## Comparison of minimum optical phonon frequency, maximum zone-centre phonon frequency without LO shift and lattice parameter c across crystals of space group C2/m that contain iodine

Calculations with SevenNet-0 in SevenNet were carried out for 6 crystals of space group C2/m that contain iodine, and the resulting minimum optical phonon frequency, maximum zone-centre phonon frequency without LO shift and lattice parameter c are tabulated below.

```
crystal,min. optical phonon at Γ (cm⁻¹),"max. phonon at Γ, no LO shift (cm⁻¹)",c (Å)
Sc8P3I3,50.7,310,7.1425
Bi4AsTe4I,11.7,132,7.6902
Bi4SbIO4,-37.8,360,8.4148
Bi4PIO4,-44.0,417,8.1932
Bi4AsIO4,-61.5,384,8.3035
Bi4INO4,-208.0,476,8.7859
```

At one end of the range lies Bi4INO4, whose lattice parameter c of 8.7859 Å is the largest in the table. At the other end lies Sc8P3I3, with 7.1425 Å. On the whole, a larger lattice parameter c is accompanied by a lower minimum optical phonon frequency, though some exceptions occur. The trend does not hold for Bi4SbIO4 and Bi4PIO4: although Bi4SbIO4 has the larger lattice parameter c of the two (8.4148 Å against 8.1932 Å), its minimum optical phonon frequency of -37.8 cm⁻¹ is higher than the -44.0 cm⁻¹ of Bi4PIO4. For Bi4PIO4 8.1932 Å, Bi4AsIO4 8.3035 Å, Bi4SbIO4 8.4148 Å, the lattice parameter c is seen to rise with each step down the group of the element that is varied.

Imaginary phonon frequencies are listed in the table as negative numbers. Where one appears, the structure cannot be regarded as stable in the form considered.